### Niobium vacancies compared by outward shift of the neighbours and maximum shift of a host atom

This table covers 15 niobium vacancies. For each, it gives the outward shift of the neighbours and maximum shift of a host atom, calculated with PBE in the unnamed plane-wave code.

| crystal | crystal structure | defect | mean outward shift of neighbours (Å) | max. shift of a host atom (Å) |
|---|---|---|---|---|
| ZrHfNbN3 | Imm2 | Nb vacancy, cell of 29 atoms | 0.083 | 0.141 |
| NbWS4 | – | Nb vacancy, sheet, cell of 35 atoms | 0.057 | 0.094 |
| LaYNb2O8 | C2 | Nb vacancy (site 1 of 2), cell of 23 atoms | 0.382 | 0.596 |
| Nb6AsP5 | C2 | Nb vacancy (site 1 of 4), cell of 35 atoms | −0.013 | 0.059 |
| TaNbC | C2/m | Nb vacancy, +1.5% biaxial strain in the (11-20) plane, cell of 23 atoms | 0.064 | 0.098 |
| TiNb3N4 | P-6m2 | Nb vacancy (site 1 of 2), cell of 31 atoms | 0.083 | 0.148 |
| Ba3Nb2ZnO9 | P-3m1 | Nb vacancy, cell of 29 atoms | 0.227 | 0.295 |
| NbCr2 | cubic Laves | Nb vacancy, cell of 23 atoms | −0.038 | 0.083 |
| Nb5C2N3 | Cm | Nb vacancy (site 5 of 5), cell of 29 atoms | 0.162 | 0.199 |
| Nb2CrB2 | P4/mbm | Nb vacancy, cell of 29 atoms | −0.011 | 0.047 |
| Nb2CrWN2 | P4mm | Nb vacancy (site 2 of 2), cell of 23 atoms | 0.052 | 0.083 |
| NaLiTaNbO6 | R3 | Nb vacancy, cell of 39 atoms | 0.222 | 0.539 |
| NbPO5 | P4/nmm | Nb vacancy, cell of 27 atoms | 0.249 | 0.548 |
| Ta3NbN4 | Cmm2 | Nb vacancy, cell of 31 atoms | 0.094 | 0.138 |
| Nb2AlC | P6_3/mmc | Nb vacancy, cell of 31 atoms | −0.004 | 0.078 |

The maximum shift of a host atom largely follows the outward shift of the neighbours. Crystals with a larger outward shift of the neighbours mostly show a larger maximum shift of a host atom. An exception is the Nb vacancy in Nb2CrB2. Its outward shift of the neighbours of −0.011 Å is larger than the −0.038 Å of the Nb vacancy in NbCr2. Its maximum shift of a host atom of 0.047 Å is smaller than the 0.083 Å of the Nb vacancy in NbCr2.